Computed maximum atomic spin moment and formation energy of crystals that contain vanadium

The table below collects the maximum atomic spin moment and formation energy of 17 crystals that contain vanadium, all of which were calculated at the PBE+U level with VASP.

| crystal | structure | max. spin moment of an atom (μB) | formation energy (eV/atom) |
|---|---|---|---|
| VNi2TeO6 | R3 | 1.8 | −1.608 |
| VAg5F8 | C2/m | 1.9 | −1.774 |
| V3Mn4HgO12 | R-3 | 4.5 | −2.045 |
| Cs2V2Ga2O7 | C2/m | 1.8 | −2.084 |
| NaVCrO5 | Pmn2_1 | 1.2 | −2.133 |
| CsVO2 | Cmce | 1.9 | −2.165 |
| Na3V2MnO6 | P-1 | 4.0 | −2.233 |
| NaVSiO5 | C2/c | 0.0 | −2.629 |
| KSr3V4O12 | P2 | 1.0 | −2.771 |
| Rb4VCuF8 | P4/mmm | 2.6 | −2.783 |
| VPbOF4 | Fdd2 | 1.1 | −2.794 |
| SrVBO4 | Ccc2 | 1.9 | −2.892 |
| BaVAgF7 | C2 | 1.1 | −3.033 |
| LiZrVO4 | Imma | 1.9 | −3.044 |
| K2VMnF8 | P2/c | 3.9 | −3.084 |
| CaVSi2O7 | Cmcm | 1.1 | −3.097 |
| K2V3TlF12 | R-3m | 1.9 | −3.099 |

No consistent connection between the formation energy and the maximum atomic spin moment emerges from these data.